Results for crystals that contain indium: band gap and formation energy

The table lists 13 crystals that contain indium with their band gap and formation energy, all calculated with PBEsol in ABINIT 10.8.3.

```
crystal       structure  band gap (eV)  formation energy (eV/atom)
Ga2InCuO4         P-6m2          0.000                       −1.44
In2Sb2Te3Se3       Imm2          0.000                       −0.18
InSi          rock salt          0.000                        0.38
AlIn5N6              Cm          0.170                       −0.23
AlGaIn2As4        P-42m          0.216                       −0.27
YSc2InN4           Cmmm          0.711                       −1.42
AlGaIn2N4          Ama2          0.834                       −0.49
AlInO3           I4/mcm          0.843                       −2.19
GaInBi2O6         P-6m2          1.278                       −1.41
In2MoO6           P-31m          1.994                       −1.67
Li2ScInO4         P-3m1          2.374                       −2.28
Al2InB3N6          P31m          3.098                       −0.69
Sc2GaInO6            R3          3.269                       −2.66
```

- Of the crystals in the table, InSi has the highest formation energy, 0.38 eV/atom, and Sc2GaInO6 the lowest, −2.66 eV/atom.
- As a tendency, the crystals with the larger band gaps are those with the lower formation energies, with some exceptions.
- AlGaIn2N4 and Ga2InCuO4 go the other way. Although the band gap of AlGaIn2N4 is larger (0.834 eV versus 0.000 eV), its formation energy of −0.49 eV/atom is higher than the −1.44 eV/atom found for Ga2InCuO4.
- A further case is Al2InB3N6 compared with AlInO3. Although Al2InB3N6 has the larger band gap of the two, at 3.098 eV against 0.843 eV, it shows the higher formation energy, −0.69 eV/atom against −2.19 eV/atom.
- Split by whether they contain oxygen, the crystals give mean formation energies of −1.94 eV/atom (the 6 that do) and −0.41 eV/atom (the rest).
- For AlGaIn2N4 the band gap is 0.834 eV and the formation energy −0.49 eV/atom. For AlInO3 the band gap is about the same, 0.843 eV, but the formation energy is −2.19 eV/atom.

Calculations of this kind do not show whether all of these crystals can be made. Some of them exist only on paper.